I ran GFN1-xTB calculations in tblite for 8 crystals of space group I-4m2. The table gives their density and mean nearest-neighbour distance. The mean atomic mass is simply taken from the composition.

| crystal | density (g/cm³) | mean atomic mass (u) | mean nearest-neighbour distance (Å) |
|---|---|---|---|
| CdPb4Se5 | 6.25 | 133.6 | 2.8308 |
| ZrTiSe4 | 5.41 | 75.8 | 2.5629 |
| Si4PbC5 | 5.14 | 38.0 | 1.9637 |
| Al3Ga4BiAs6 | 4.84 | 72.7 | 2.5166 |
| Ga5As3P2 | 4.52 | 63.5 | 2.4684 |
| SiGe4 | 4.44 | 63.7 | 2.4895 |
| Ga3In2P5 | 4.16 | 59.4 | 2.4735 |
| Al3AsP2 | 2.81 | 36.3 | 2.3928 |

- The density ranges from 2.81 g/cm³ for Al3AsP2 to 6.25 g/cm³ for CdPb4Se5.
- Crystals with a higher density mostly have a higher mean atomic mass as well. It is a tendency, not a strict rule.
- Compare Si4PbC5 with SiGe4. Si4PbC5 has the higher density of the two, 5.14 g/cm³ against 4.44 g/cm³. Its mean atomic mass is still lower, 38.0 u against 63.7 u.
- SiGe4 has the heavier atoms, yet it is the less dense of the two. Its atoms take up more room. The volume per atom is 23.852 Å³ for SiGe4 and 12.269 Å³ for Si4PbC5. Density is mean atomic mass over volume per atom, so the larger volume decides it.
- The mean density is 3.83 g/cm³ for the 3 crystals that contain phosphorus. It is 5.22 g/cm³ for all others.